Here are mean nearest-neighbour distance, density and isotopically pure lattice thermal conductivity at 300 K for 11 crystals that contain zinc. The calculations used PET-MAD-S 1.6+D3(BJ) and were carried out in UPET. Mean atomic masses were not calculated by the method. They are taken from the formula.

```
crystal               mean nearest-neighbour distance (Å)  mean atomic mass (u)  density (g/cm³)  lattice thermal conductivity at 300 K, single isotopes (W/(m K))
TaZn2N3 (Cmc2_1)                                   1.9550                    59             7.91                                                                33
ZnO (zinc blende)                                  1.9645                    41             5.79                                                                73
ZnTe (wurtzite)                                    2.6287                    96             5.73                                                                29
Zn2CdSe3 (Imm2)                                    2.4702                    80             5.50                                                                 8
VZn2N3 (Cmc2_1)                                    1.8597                    37             5.48                                                                34
MgZnO2 (P4/mmm)                                    2.1088                    30             5.38                                                                20
NaZnAs (P4/nmm)                                    2.6950                    54             4.67                                                                 3
Zn2CdS3 (Imm2)                                     2.3538                    57             4.48                                                                12
CaZn2P2 (P-3m1)                                    2.5097                    47             4.15                                                                 8
LiZnP (half-Heusler)                               2.4517                    34             3.78                                                                12
LiZnPS4 (I-4)                                      2.1378                    33             2.64                                                                 5
```

The isotopically pure lattice thermal conductivity at 300 K ranges from 3 W/(m K) for NaZnAs to 73 W/(m K) for ZnO. The isotopically pure lattice thermal conductivities at 300 K mostly follow the densities. A crystal with a higher density usually has a higher isotopically pure lattice thermal conductivity at 300 K. Compare NaZnAs with LiZnP. The density of NaZnAs, 4.67 g/cm³, is higher than the 3.78 g/cm³ of LiZnP. The isotopically pure lattice thermal conductivity at 300 K of NaZnAs, 3 W/(m K), is lower than the 12 W/(m K) of LiZnP. This goes against the tendency. ZnO and ZnTe are close in density (5.79 g/cm³ and 5.73 g/cm³). They are far apart in isotopically pure lattice thermal conductivity at 300 K (73 W/(m K) and 29 W/(m K)).